# Calculated band gap and net spin moment per atom for crystals that contain sulfur

For 8 crystals that contain sulfur, the band gap and net spin moment per atom were calculated with PBE using GPAW, and the table gives the results. Before these calculations, all structures had been relaxed with PBEsol. The mean atomic mass is not a calculated result but follows from the formula.

| crystal | mean atomic mass (u) | band gap (eV) | net moment per atom (μB) |
|---|---|---|---|
| VSnS4 (Cmmm) | 49.65 | 0.0 | 0.18 |
| FeCu2Se2S (P3m1) | 62.16 | 0.0 | 0.29 |
| Li2FeP2S6 (P312) | 29.46 | 0.0 | 0.36 |
| Cr4CdFeS8 (F-43m) | 45.19 | 0.0 | 1.14 |
| Mn3Se2S (C2/m) | 59.14 | 0.6 | 0.00 |
| KMnAgS2 (I-4m2) | 53.21 | 0.7 | 1.00 |
| Cs2MnS2 (Ibam) | 76.98 | 1.0 | 1.00 |
| MgMn3S4 (P-4m2) | 39.67 | 1.1 | 0.00 |

The net spin moment per atom does not follow the band gap in any clear way here. The 4 crystals that contain manganese have a mean band gap of 0.8 eV, the others one of 0.0 eV. Some of these crystals exist only on paper, and calculations of this kind do not show which can be made.